Calculated maximum gap near the Fermi level and maximum atomic spin moment of point defects in crystals that contain chlorine

The table below lists 9 point defects in crystals that contain chlorine with their maximum gap near the Fermi level and maximum atomic spin moment. All values were calculated with r2SCAN in VASP 6.6.1. The geometries come from an earlier relaxation with PBEsol.

```
crystal     crystal structure                                      defect  max. gap near the Fermi level (eV)  max. spin moment of an atom (μB)
LiCl                rock salt                   S-doped, cell of 54 atoms                               6.202                             0.466
Li6MgCl8                Fm-3m  Cl vacancy (6-fold site), cell of 29 atoms                               4.097                             0.014
Rb2ICl                 P4/mmm                  Se-doped, cell of 32 atoms                               3.162                             0.472
Na5BrCl4                 R-3m            H interstitial, cell of 31 atoms                               2.651                             0.337
Cs2NaAlCl6              Fm-3m            H interstitial, cell of 31 atoms                               1.827                             0.228
Mg2PCl                  P-6m2                   S-doped, cell of 32 atoms                               1.760                             0.064
Cs2PdCl4               P4/mmm                  In-doped, cell of 28 atoms                               1.541                             0.332
Ba2CuClO2                R-3m                Cl vacancy, cell of 23 atoms                               1.266                             0.013
Cs2MnCl4               I4/mmm           Mn interstitial, cell of 29 atoms                               1.207                             4.458
```

The largest maximum gap near the Fermi level in the table belongs to S-doped LiCl (6.202 eV). The smallest maximum gap near the Fermi level belongs to the Mn interstitial in Cs2MnCl4 (1.207 eV). In this table there is no clear relation between maximum gap near the Fermi level and maximum atomic spin moment.